## Defect formation energy and gap between filled and empty levels of point defects in crystals that contain silicon

The table below lists the defect formation energy and gap between filled and empty levels of 15 point defects in crystals that contain silicon, calculated with PBEsol in Quantum ESPRESSO 7.5.

```
crystal         crystal structure                                                                                                defect  defect formation energy (eV)  gap between filled and empty levels (eV)
ZnGa6SiN8                   P-42m                                                   N vacancy (next to 3 Ga and 1 Si), cell of 31 atoms                           4.3                                     0.000
HfSi2N4                       R3m                                                     Si-on-Hf antisite (4-fold site), cell of 28 atoms                           0.9                                     2.139
SiC                        P6_3mc                                                                      F interstitial, cell of 33 atoms                           1.9                                     0.000
Si5SnC6                        Pm                                                             C vacancy (site 5 of 6), cell of 23 atoms                           1.3                                     0.000
Si5GeSnC5                      Cm                                                             C vacancy (site 3 of 3), cell of 35 atoms                           0.2                                     0.015
Si13Ge                         Cm                                                    Ge-on-Si antisite (site 3 of 13), cell of 42 atoms                           0.0                                     0.488
Si3Ge                          Cm                                                            Si vacancy (site 7 of 9), cell of 23 atoms                           2.5                                     0.000
Sr3TaAl3Si2O14               P321                                                   O vacancy (next to 1 Al and 1 Ta), cell of 45 atoms                           6.2                                     2.040
Si3GeO8                      P2/m                                                                   Si-on-Ge antisite, cell of 48 atoms                          -3.3                                     3.951
Mg2Si                antifluorite                                                                   Mg-on-Si antisite, cell of 24 atoms                           2.6                                     0.000
HfSiC2                     P6_3mc  Si-on-C antisite (next to 1 Hf and 3 Si), +0.8% biaxial strain in the (0001) plane, cell of 32 atoms                           0.6                                     0.607
Si2SnO6                        C2                                                                          Sn vacancy, cell of 35 atoms                          12.1                                     0.317
Si5Ge                        P3m1                                                                      F interstitial, cell of 25 atoms                          -1.5                                     0.000
Si3N4                        P31c                                                                      N interstitial, cell of 29 atoms                           7.0                                     0.544
Li2SiO3                    Cmc2_1                                                                      H interstitial, cell of 37 atoms                           3.6                                     0.000
```

Separating out the 4 crystals that contain oxygen gives a mean gap between filled and empty levels of 1.577 eV for that group and 0.345 eV for the remainder. Plotted against each other, the defect formation energy and the gap between filled and empty levels of these crystals scatter without a clear trend. All defects are treated as neutral, with energies given for atoms exchanged with the pure elements.